# Densities of states at the Fermi level for a set of crystals of space group Cmmm

Calculations with r2SCAN in VASP gave the densities of states at the Fermi level of the 9 crystals of space group Cmmm in this table. A separate method, PBE, was used to relax the structures first. The formula alone fixes the mean atomic mass, so it is not a result of the calculations.

\begin{tabular}{lrr}
\hline
crystal & DOS at the Fermi level (states/eV per atom) & mean atomic mass (u) \\
\hline
Nb2S5 & 0.65 & 49.44 \\
VRuO4 & 0.58 & 36.00 \\
TaVO4 & 0.33 & 49.31 \\
TiTaO4 & 0.49 & 48.80 \\
VWO4 & 0.27 & 49.80 \\
NbSbSe4 & 0.28 & 88.43 \\
NbBiSe4 & 0.20 & 102.96 \\
CoAg & 0.61 & 83.40 \\
MnW & 0.87 & 119.39 \\
\hline
\end{tabular}

At 0.87 states/eV per atom, the density of states at the Fermi level of MnW is the highest. At 0.20 states/eV per atom, that of NbBiSe4 is the lowest. Sorting by density of states at the Fermi level does not sort the crystals by mean atomic mass in any clear way.